Here we look at 8 films that contain gallium. For each one, PBEsol calculations in VASP gave the band gap, mean nearest-neighbour distance and surface energy shown in the table.

```json
[
  {"crystal": "GaInTe2(11-20)", "crystal structure": "R-3m", "film": "6.4 Å", "band gap (eV)": 0.000, "mean nearest-neighbour distance (Å)": 2.8068, "surface energy (J/m²)": 0.41},
  {"crystal": "Ga3In2SbAs4(100)", "crystal structure": "I-4m2", "film": "4.2 Å", "band gap (eV)": 0.592, "mean nearest-neighbour distance (Å)": 2.4789, "surface energy (J/m²)": 0.47},
  {"crystal": "GaTlAsP(11-20)", "crystal structure": "R3m", "film": "8.3 Å", "band gap (eV)": 0.830, "mean nearest-neighbour distance (Å)": 2.4204, "surface energy (J/m²)": 0.52},
  {"crystal": "Al2GaInSb4(010)", "crystal structure": "Cm", "film": "6.6 Å", "band gap (eV)": 0.000, "mean nearest-neighbour distance (Å)": 2.6790, "surface energy (J/m²)": 0.57},
  {"crystal": "Ga3Sb2As(010)", "crystal structure": "Imm2", "film": "6.3 Å", "band gap (eV)": 0.000, "mean nearest-neighbour distance (Å)": 2.5346, "surface energy (J/m²)": 0.62},
  {"crystal": "GaIn2P3(11-20)", "crystal structure": "P3m1", "film": "8.1 Å", "band gap (eV)": 1.255, "mean nearest-neighbour distance (Å)": 2.4273, "surface energy (J/m²)": 0.67},
  {"crystal": "Ga2InN3(100)", "crystal structure": "Cmc2_1", "film": "5.0 Å", "band gap (eV)": 1.158, "mean nearest-neighbour distance (Å)": 1.9017, "surface energy (J/m²)": 1.80},
  {"crystal": "GaN(110)", "crystal structure": "rock salt", "film": "4.5 Å", "band gap (eV)": 0.000, "mean nearest-neighbour distance (Å)": 2.0661, "surface energy (J/m²)": 2.24}
]
```

The highest surface energy in the table belongs to GaN(110) (2.24 J/m²), the lowest to GaInTe2(11-20) (0.41 J/m²). Crystals with a larger mean nearest-neighbour distance mostly have a lower surface energy.

An exception is Al2GaInSb4(010): its mean nearest-neighbour distance is larger than that of Ga3In2SbAs4(100) (2.6790 Å against 2.4789 Å), yet its surface energy is higher (0.57 J/m² against 0.47 J/m²). Averaged over the 3 crystals that contain arsenic, the surface energy is 0.54 J/m². The remaining crystals average 1.14 J/m².